Mean nearest-neighbour distance and band gap of selected films that contain lithium

Calculated values of mean nearest-neighbour distance and band gap are tabulated for 13 films that contain lithium. The method is PBE and the program Quantum ESPRESSO.

```
crystal          crystal structure                     film  mean nearest-neighbour distance (Å)  band gap (eV)
LiGeBO4(100)                   I-4                    6.8 Å                                1.585          3.364
Li2F(11-20)              CdI2 type                    4.3 Å                                1.841          0.000
LiNbO2(11-20)             P6_3/mmc                    7.3 Å                                1.989          0.371
Na2LiF3(10-10)               P-3m1                    5.5 Å                                2.022          5.697
Li3PSe2S2(110)                Fmm2                   14.4 Å                                2.254          2.149
LiP5(100)                   Pna2_1                   10.5 Å                                2.273          0.655
LiNiP(100)                       –   8 Å, Li at the surface                                2.319          0.000
LiCdNi2P2(100)                   –   8 Å, Cd at the surface                                2.352          0.000
Li2GaPTe(110)                    –  10 Å, Li at the surface                                2.539          0.000
Li2Y3Ga4(11-20)                  –  13 Å, Li at the surface                                2.697          0.000
LiAg(110)                CsCl type                    6.7 Å                                2.699          0.000
Li2Sc3Au4(001)                   –  13 Å, Li at the surface                                2.918          0.000
KLi2Bi(0001)                     –    8 Å, K at the surface                                2.986          0.000
```

At 2.986 Å, the mean nearest-neighbour distance of KLi2Bi(0001) is the largest in the table. That of LiGeBO4(100), 1.585 Å, is the smallest. Crystals with a larger mean nearest-neighbour distance mostly have a smaller band gap. Compare LiP5(100) with Li2F(11-20): the mean nearest-neighbour distance is 2.273 Å and 1.841 Å respectively, so LiP5(100) has the larger mean nearest-neighbour distance, yet its band gap is larger (0.655 eV against 0.000 eV). Compare LiNbO2(11-20) and Na2LiF3(10-10): the mean nearest-neighbour distance is 1.989 Å and 2.022 Å, practically the same, but the band gap is 0.371 eV and 5.697 eV.